I used VASP with PBEsol to calculate the minimum direct gap, electron affinity and surface energy for 8 films that contain carbon. The table gives the values I obtained.

| crystal | crystal structure | film | minimum direct gap (eV) | electron affinity (eV) | surface energy (J/m²) |
|---|---|---|---|---|---|
| ScNbC2(10-10) | R-3m | 3.7 Å | 0.2 | 3.44 | 2.898 |
| TiSiC2(10-10) | P6_3mc | 14.0 Å | 0.5 | 4.38 | 2.063 |
| Si3C(100) | Pmn2_1 | 10.0 Å | 0.7 | 4.42 | 1.254 |
| Si2GeC(11-20) | R3m | 3.4 Å | 0.7 | 4.22 | 0.538 |
| Si9C(100) | Imm2 | 3.7 Å | 1.1 | 4.46 | 1.110 |
| Li4PC2N3(110) | Amm2 | 6.0 Å | 3.0 | 1.71 | 0.161 |
| PbCO3(010) | Pnma | 10.3 Å | 3.4 | 3.38 | 0.381 |
| KLaC2O6(010) | Cm | 10.4 Å | 4.1 | 2.11 | 0.326 |

There is a rough trend in the table. The crystals with a larger electron affinity usually also have a higher surface energy. I noticed at least one case that does not fit. With 4.46 eV, the electron affinity of Si9C(100) is larger than the 3.44 eV of ScNbC2(10-10), but the surface energy of Si9C(100) is lower, at 1.110 J/m² against 2.898 J/m². The mean electron affinity is 4.37 eV among the 4 crystals that contain silicon and 2.66 eV among those that do not. The electron affinity ranges from 1.71 eV for Li4PC2N3(110) to 4.46 eV for Si9C(100).